Single layers that contain tellurium: band gap and mean nearest-neighbour distance

The table lists band gap and mean nearest-neighbour distance for 11 single layers that contain tellurium, calculated with WC in Quantum ESPRESSO.

| crystal | band gap (eV) | mean nearest-neighbour distance (Å) |
|---|---|---|
| SbAsTe2Se | 0.7 | 2.873 |
| FeTe | 0.0 | 2.553 |
| TaTe2 | 0.0 | 2.788 |
| Mo3Te2Se4 | 1.4 | 2.563 |
| ScBiTeSe2 | 1.4 | 2.820 |
| VTe2 | 0.0 | 2.676 |
| Mo3TeSe5 | 1.4 | 2.541 |
| NbTeSe | 0.0 | 2.652 |
| TiTe2 | 0.0 | 2.752 |
| PtTe2 | 0.7 | 2.691 |
| BiSbTe2Se | 0.7 | 3.001 |

Band gap and mean nearest-neighbour distance show no clear relation in this table. BiSbTe2Se has the largest mean nearest-neighbour distance (3.001 Å), Mo3TeSe5 the smallest mean nearest-neighbour distance (2.541 Å).